The table below holds the minimum direct gaps of 10 crystals that contain bromine, obtained from WC calculations performed in FLEUR. These calculations start from structures relaxed with PBEsol. The mean atomic mass is not a calculated result but follows from the chemical formula.

```
crystal             structure  mean atomic mass (u)  minimum direct gap (eV)
Tl2BrF                 P4/mmm                 126.9                      1.3
CsPbBr3                  Pnma                 116.0                      2.9
Ca4GeBr4                P-43m                  61.4                      0.4
CsPbBr3      cubic perovskite                 116.0                      1.4
CsBr                rock salt                 106.4                      4.4
Cd3Br2Cl2F2              Fmmm                  67.3                      2.1
SrBrF                  P4/nmm                  62.2                      5.0
Cs6Br4O                  R-3c                 103.0                      2.1
Cs2SnI3Br3               Fmm2                 111.7                      0.3
AgBr                 wurtzite                  93.9                      0.9
```

The data give no clear link between the mean atomic mass and the minimum direct gap. At the extremes of minimum direct gap lie SrBrF, with 5.0 eV, and Cs2SnI3Br3, with 0.3 eV.